**Electronic permittivity and minimum direct gap across crystals that contain oxygen**

The electronic permittivity and minimum direct gap below are computed values. We got them with LDA in Quantum ESPRESSO, for 11 crystals that contain oxygen. The structures weren't relaxed with the same method. That was done beforehand with PBEsol. The mean atomic mass is just the formula, worked out. No calculation needed.

```
crystal                    electronic relative permittivity  mean atomic mass (u)  minimum direct gap (eV)
BeO (zinc blende)                                      3.11                    13                      7.6
Al2O3 (R-3)                                            3.17                    20                      5.8
NaSbO3 (R-3)                                           3.38                    39                      2.9
Si2N2O (Cmc2_1)                                        3.39                    20                      4.9
BaSb2O6 (P-31m)                                        3.55                    53                      3.1
HfSnO4 (Cmmm)                                          4.51                    60                      2.3
HfO2 (P4_2/nmc)                                        5.07                    70                      4.6
HfSnO4 (P-4m2)                                         5.25                    60                      2.0
K2TaNbO6 (P4/mmm)                                      5.97                    45                      1.9
SrTiO3 (cubic perovskite)                              6.29                    37                      2.2
ScBiO3 (P3m1)                                          6.99                    60                      1.4
```

Put the electronic permittivity next to the minimum direct gap. Mostly, when one goes up, the other goes down. Here's an exception. The electronic permittivity of HfO2, 5.07, is higher than the 3.38 of NaSbO3. Even so, the minimum direct gap of HfO2 is larger: 4.6 eV, where NaSbO3 has 2.9 eV. The electronic permittivity runs from 3.11 for BeO up to 6.99 for ScBiO3.